### Computed mean nearest-neighbour distance, ionisation energy and surface energy for films with (010) faces that contain antimony

The table below lists the mean nearest-neighbour distance, ionisation energy and surface energy of 10 films with (010) faces that contain antimony, calculated at the r2SCAN level with VASP 6.6.1.

```
crystal,crystal structure,film,mean nearest-neighbour distance (Å),ionisation energy (eV),surface energy (J/m²)
Ga3Sb2As(010),Imm2,12.7 Å,2.52,4.766,0.6
Ga4Sb3As(010),Cm,4.3 Å,2.51,5.123,0.5
KSb2(010),C2/m,6.3 Å,3.02,2.397,0.3
In3SbAsP(010),Cm,8.9 Å,2.60,5.107,0.5
Ga2In2SbAs3(010),Cm,4.2 Å,2.49,5.340,0.4
B3SbAs2(010),Imm2,10.5 Å,2.10,4.851,1.6
Ge2Sb2Te5(010),Cm,6.0 Å,2.75,4.592,0.1
GaIn2Sb2As(010),Imm2,13.3 Å,2.63,4.637,0.5
AlIn2SbAs2(010),Imm2,8.6 Å,2.60,4.888,0.6
AlIn2SbP2(010),Imm2,10.7 Å,2.52,4.808,0.7
```

The ionisation energy tends to decrease as the mean nearest-neighbour distance increases, so that crystals whose mean nearest-neighbour distance is larger mostly show a lower ionisation energy. This trend does not hold for every pair, however. Of Ga4Sb3As(010) and B3SbAs2(010), Ga4Sb3As(010) has the larger mean nearest-neighbour distance (2.51 Å against 2.10 Å), yet its ionisation energy (5.123 eV) is higher than that of B3SbAs2(010) (4.851 eV). The ionisation energy is highest for Ga2In2SbAs3(010) (5.340 eV) and lowest for KSb2(010) (2.397 eV).